Calculated with PBE in Quantum ESPRESSO: maximum zone-centre phonon frequency without LO shift and elastic constant C11 for 9 crystals that contain lithium. Calculations like these say nothing on whether all the crystals can be made. Some of them exist only on paper.

| crystal | max. phonon at Γ, no LO shift (cm⁻¹) | C11 (GPa) |
|---|---|---|
| LiAgO (P4/mmm) | 537.22 | 138 |
| Li3Cu (Cu3Au type) | 419.02 | 35 |
| CaLiInF6 (P-31c) | 498.68 | 87 |
| Li4PbSe2I2 (P4/mmm) | 407.86 | 41 |
| LiAlO2 (R-3m) | 703.07 | 397 |
| CsLiTeO4 (I-4) | 758.72 | 46 |
| LiI (rock salt) | 118.24 | 33 |
| LiInTe2 (P-4m2) | 316.22 | 50 |
| Li2HfN2 (P-3m1) | 630.33 | 363 |

Crystals with a higher maximum zone-centre phonon frequency without LO shift mostly have a higher elastic constant C11, with some exceptions. Compare CsLiTeO4 and LiAgO. CsLiTeO4 has a higher maximum zone-centre phonon frequency without LO shift (758.72 cm⁻¹ vs 537.22 cm⁻¹), but its elastic constant C11 is lower: 46 GPa vs 138 GPa. The highest elastic constant C11 belongs to LiAlO2 (397 GPa), the lowest elastic constant C11 to LiI (33 GPa).